# Maximum shift of a host atom and defect formation energy in a set of point defects in crystals that contain platinum

Listed below are 13 point defects in crystals that contain platinum together with their maximum shift of a host atom and defect formation energy, as obtained from calculations with r2SCAN in VASP 6.6.1.

| crystal | crystal structure | defect | max. shift of a host atom (Å) | defect formation energy (eV) |
|---|---|---|---|---|
| ZrTiPt2Sn2 | R3m | Pt-on-Zr antisite, cell of 24 atoms | 0.045 | 4.3 |
| Al2Pt | antifluorite | Pt vacancy, cell of 23 atoms | 0.056 | 4.1 |
| NaPt2 | cubic Laves | Na vacancy, cell of 23 atoms | 0.073 | 1.3 |
| AuPt | R-3m | Pt vacancy, cell of 31 atoms | 0.098 | 1.3 |
| Al6Cu3Pt | P3m1 | Cu vacancy (site 2 of 3), cell of 29 atoms | 0.110 | 0.5 |
| PtSbAs | P2_13 | Sb-on-As antisite, cell of 48 atoms | 0.117 | 0.3 |
| PdPt3S4 | Fmmm | S vacancy, cell of 23 atoms | 0.143 | 3.6 |
| Al3Pt2 | P-3m1 | Pt interstitial, cell of 31 atoms | 0.145 | 2.6 |
| HfPtSi2 | Pmc2_1 | Si-on-Pt antisite, cell of 32 atoms | 0.154 | 2.3 |
| Nb2PtRu | P4/mmm | Ru-on-Nb antisite, cell of 32 atoms | 0.209 | −0.1 |
| PdPtSi2 | P2_1/m | Pt vacancy, cell of 31 atoms | 0.229 | 2.4 |
| TiPt3Si4 | Pm | Pt vacancy (site 1 of 3), cell of 31 atoms | 0.252 | 2.0 |
| TiPt | Pmma | Ti vacancy, cell of 31 atoms | 0.309 | 2.3 |

For the crystals considered here, the maximum shift of a host atom and the defect formation energy vary largely independently of each other. The crystals the Pt-on-Zr antisite in ZrTiPt2Sn2 and the Ru-on-Nb antisite in Nb2PtRu mark the two ends of the range in defect formation energy, with 4.3 eV and −0.1 eV, respectively. Only neutral defects are treated, and the pure elements serve as the reservoir for exchanged atoms.